The following 12 crystals that contain silicon were calculated with PBE in CP2K 2026.2, and the table gives their densities of states near the Fermi level. The input structures were relaxed with r2SCAN prior to this work. Mean atomic masses follow from the formula of each crystal and are not results of the calculations.

<table>
<tr><th>crystal</th><th>structure</th><th>mean atomic mass (u)</th><th>DOS within 0.2 eV of the Fermi level (states/eV per atom)</th></tr>
<tr><td>ZrTaMo2Si4</td><td>Pmm2</td><td>72.1</td><td>0.60</td></tr>
<tr><td>HfTi3Si4</td><td>Pmmm</td><td>54.3</td><td>0.53</td></tr>
<tr><td>Ti2NbMoSi4</td><td>Pmm2</td><td>49.6</td><td>0.50</td></tr>
<tr><td>Hf2SiC</td><td>Pmmn</td><td>99.3</td><td>0.24</td></tr>
<tr><td>ZrHfMo2Si4</td><td>Pmm2</td><td>71.7</td><td>0.55</td></tr>
<tr><td>ZrHfNb2Si4</td><td>Pmm2</td><td>71.0</td><td>0.44</td></tr>
<tr><td>Ti2TaNbSi4</td><td>Pmm2</td><td>60.2</td><td>0.55</td></tr>
<tr><td>TaNbSi2</td><td>P-6m2</td><td>82.5</td><td>0.84</td></tr>
<tr><td>ZrHfTa2Si4</td><td>Pmm2</td><td>93.0</td><td>0.40</td></tr>
<tr><td>ZrHfV2Si4</td><td>Pmm2</td><td>60.5</td><td>0.49</td></tr>
<tr><td>Pt2SiSn</td><td>Pmn2_1</td><td>134.2</td><td>0.28</td></tr>
<tr><td>ZrTaVSi6</td><td>P2</td><td>54.6</td><td>0.27</td></tr>
</table>

Of the crystals listed, TaNbSi2 has the highest density of states near the Fermi level, at 0.84 states/eV per atom, and Hf2SiC the lowest, at 0.24 states/eV per atom. Within this set, the mean atomic mass does not follow the density of states near the Fermi level in any evident way.